### Table of band gaps for crystals that contain selenium

For 9 crystals that contain selenium, band gaps were computed using TASK in VASP, and the results are collected below. All calculations start from structures relaxed with r2SCAN. Mean atomic masses come from the formulas, not from the calculations.

```
crystal    structure  mean atomic mass (u)  band gap (eV)
CuSeCN        P6_3mc                  42.1           2.66
MgSe       rock salt                  51.6           3.96
CuBSe2         I-42d                  58.1           2.13
Cu2SiSe3          Cc                  65.3           1.19
ZnSe       NiAs type                  72.2           0.64
ZnGaCuSe3         Cm                  72.6           0.96
Ge3TeSe2        C2/c                  83.9           0.29
OsSe4           C2/m                 101.2           0.00
Sn3TeSe2        C2/c                 106.9           0.22
```

Of all entries, MgSe has the largest band gap (3.96 eV) and OsSe4 the smallest (0.00 eV). Crystals with a larger band gap mostly have a lower mean atomic mass, though not in every case. Compare MgSe with CuSeCN. The band gap of MgSe is 3.96 eV, that of CuSeCN 2.66 eV, and yet the mean atomic mass of MgSe (51.6 u) is higher than that of CuSeCN (42.1 u).